Data memo: electron affinity, minimum direct gap and ionisation energy of films that contain oxygen

For each of 6 films that contain oxygen, the electron affinity, minimum direct gap and ionisation energy were calculated with r2SCAN+D4 using VASP and are given in the table below. Before these calculations, all structures had been relaxed with r2SCAN.

| crystal | crystal structure | film | electron affinity (eV) | minimum direct gap (eV) | ionisation energy (eV) |
|---|---|---|---|---|---|
| Cs2O(11-20) | R-3m | 10.3 Å | 1.07 | 1.1 | 2.16 |
| LaCuSeO(100) | P4/nmm | 4.0 Å | 2.63 | 1.4 | 4.04 |
| NaHO(010) | P2_1/m | 5.1 Å | 1.35 | 3.1 | 4.43 |
| LiInSi2O6(001) | C2/c | 7.6 Å | 4.11 | 2.1 | 6.25 |
| MgSb2O6(100) | P4_2/mnm | 4.7 Å | 6.11 | 2.3 | 8.42 |
| SiO2(0001) | P3_221 | 5.5 Å | 4.37 | 4.3 | 8.59 |

The minimum direct gap ranges from 1.1 eV for Cs2O(11-20) to 4.3 eV for SiO2(0001). Crystals with a higher ionisation energy mostly have a larger minimum direct gap as well. Compare LiInSi2O6(001) and NaHO(010). The ionisation energy is 6.25 eV for LiInSi2O6(001) and 4.43 eV for NaHO(010), and the minimum direct gap is 2.1 eV for LiInSi2O6(001) and 3.1 eV for NaHO(010). The crystal with the higher ionisation energy thus has the smaller minimum direct gap, against the tendency.